## Mean nearest-neighbour distance and band gap of crystals that contain chlorine

The table below lists mean nearest-neighbour distance and band gap for 13 crystals that contain chlorine, calculated with PBE+D3(BJ) in CP2K.

```
crystal           mean nearest-neighbour distance (Å)  band gap (eV)
Cd2SbCl (R3m)                                   2.778           0.00
Cs3TlCl6 (Fm-3m)                                2.975           2.53
BaPbIClF2 (Pm)                                  2.819           3.42
BaCl2 (P-62m)                                   3.167           4.70
CuCl2 (fluorite)                                2.650           0.00
ZnHgNCl (P3m1)                                  2.143           0.00
SrCl2 (I4_1/amd)                                2.884           5.51
Cd2AsCl (R3m)                                   2.625           0.00
CuCl (I4_1/amd)                                 2.147           1.35
Cs3BiCl6 (Fm-3m)                                3.059           3.93
SnPbNCl (R3m)                                   2.657           0.00
P5Cl2 (R-3m)                                    2.441           0.00
RbCl (CsCl type)                                3.405           4.94
```

A nearly equal mean nearest-neighbour distance (2.778 Å for Cd2SbCl, 2.819 Å for BaPbIClF2) does not bring an equal band gap here: the values are 0.00 eV and 3.42 eV. As a tendency, the crystals whose mean nearest-neighbour distance is larger also show a larger band gap. Cd2SbCl and CuCl do not follow the tendency. The mean nearest-neighbour distance is 2.778 Å for Cd2SbCl and 2.147 Å for CuCl, so larger for Cd2SbCl, while the band gap of Cd2SbCl (0.00 eV) is smaller than that of CuCl (1.35 eV).